The table gives calculated values for 10 point defects in crystals that contain titanium. It shows the distance to the site's neighbours and change in volume per atom. We used PBE in the unnamed code for all of them.

```
crystal       crystal structure                                                               defect  mean distance to neighbours (Å)  change in volume (%)
TiAl4W                     Amm2                                                               25% Hf                            2.875                   1.6
Ba2TiSnO6                  Pmm2                                            N-doped, cell of 40 atoms                            1.917                   0.1
Ti3Ta3Cu2Ru4              P-3m1                                                             8.33% Sc                            2.920                   0.5
ZrTiPb2O6                  I4mm                                           Ga-doped, cell of 30 atoms                            2.134                   1.3
TiSi                       Cmmm                                           Mn-doped, cell of 32 atoms                            2.700                  −0.9
HfTi3                    P4/mmm                                            V-doped, cell of 32 atoms                            2.996                  −1.3
TiTaO4                   I4_1md                                                             16.7% Mn                            2.134                   0.4
ZrTi3Si4                     Pm  Na-doped, −2.4% biaxial strain in the (100) plane, cell of 32 atoms                            2.702                   0.3
ZrTiSi2                  Pmn2_1                                           Hf-doped, cell of 32 atoms                            2.711                   0.9
TiMo7N8                    P3m1                                            C-doped, cell of 32 atoms                            2.159                   0.3
```

In the table, the change in volume per atom ranges from −1.3 % for V-doped HfTi3 to 1.6 % for TiAl4W with 25% Hf. So TiAl4W with 25% Hf has the largest change in volume per atom and V-doped HfTi3 the smallest change in volume per atom. Looking at the change in volume per atom and the distance to the site's neighbours together, we find no clear relation between them.